Here we give the electron affinity, ionisation energy and minimum direct gap of 12 films with (110) faces. The values come from LAK calculations in VASP 6.6.1. The atomic positions and cells had been relaxed with PBEsol before these runs.

```
crystal       crystal structure                    film  electron affinity (eV)  ionisation energy (eV)  minimum direct gap (eV)
RbCl(110)             CsCl type                  16.5 Å                    0.70                     5.9                    5.169
LiI(110)              rock salt                   8.4 Å                    1.87                     6.1                    4.256
BN(110)             zinc blende                   5.1 Å                    3.35                     6.8                    4.222
Na2PS3(110)                C2/m                   5.6 Å                    1.76                     5.3                    3.825
KH(110)               rock salt                  15.9 Å                    0.60                     3.7                    3.558
AlSb(110)           zinc blende                  19.6 Å                    4.00                     5.0                    1.687
AlN(110)              rock salt                  15.7 Å                    3.02                     4.7                    1.677
Pb2SeS(110)              P4/mmm                  12.0 Å                    2.96                     4.5                    1.547
PbSnS2(110)              P4/mmm                  11.8 Å                    2.87                     4.2                    1.526
Sn2SeS3(110)               Imm2                  15.7 Å                    5.11                     6.1                    1.004
In2SbP(110)                   –  8 Å, Sb at the surface                    3.57                     4.4                    0.973
Cu4SO(110)                P-43m                   9.6 Å                    5.00                     5.3                    0.334
```

The minimum direct gap ranges from 0.334 eV for Cu4SO(110) to 5.169 eV for RbCl(110). As a rule, the electron affinity is smaller where the minimum direct gap is larger. The rule does not always hold. Among the departures from this tendency is LiI(110). Its minimum direct gap of 4.256 eV exceeds the 3.558 eV of KH(110), whereas its electron affinity (1.87 eV) is larger than the 0.60 eV found for KH(110). The minimum direct gap averages 1.647 eV over the 5 crystals that contain sulfur. Over the other crystals it averages 3.077 eV.